Table of minimum direct gap, mean nearest-neighbour distance and formation energy for crystals of space group R3

Calculations with PBEsol in Quantum ESPRESSO 7.5 give the minimum direct gap, mean nearest-neighbour distance and formation energy of the 15 crystals of space group R3 shown in the table.

| crystal | minimum direct gap (eV) | mean nearest-neighbour distance (Å) | formation energy (eV/atom) |
|---|---|---|---|
| InCuSi2O6 | 0.560 | 1.83 | −2.060 |
| Li7VO6 | 1.889 | 1.88 | −2.079 |
| Na2TiMoO6 | 1.994 | 1.94 | −2.380 |
| NaTa2AgO6 | 2.010 | 2.07 | −2.371 |
| NaV2HO6 | 2.241 | 1.69 | −1.999 |
| AlGa5N6 | 2.255 | 1.92 | −0.755 |
| NaLiHfMoO6 | 2.317 | 1.98 | −2.510 |
| Li2TaVO6 | 2.508 | 1.86 | −2.550 |
| ScAl2BiO6 | 2.977 | 1.95 | −2.714 |
| Li2NbAsO6 | 3.061 | 1.90 | −2.084 |
| LiHf2BiO6 | 3.117 | 2.08 | −2.733 |
| LiTaNbHO6 | 3.268 | 1.75 | −2.328 |
| Mg2TiSiO6 | 3.575 | 1.85 | −2.916 |
| Li2TiWO6 | 3.660 | 1.89 | −2.535 |
| LaScAl2O6 | 4.553 | 1.96 | −3.327 |

Reading down the formation energy column, the highest value is that of AlGa5N6, −0.755 eV/atom, and the lowest value is that of LaScAl2O6, −3.327 eV/atom. A larger minimum direct gap mostly goes with a lower formation energy in this table.

The trend does not hold for every pair. LiTaNbHO6 has the larger minimum direct gap (3.268 eV against 2.508 eV), yet its formation energy is higher than that of Li2TaVO6 (−2.328 eV/atom against −2.550 eV/atom). The minimum direct gap hardly separates NaV2HO6 (2.241 eV) from AlGa5N6 (2.255 eV). The formation energy does: −1.999 eV/atom against −0.755 eV/atom.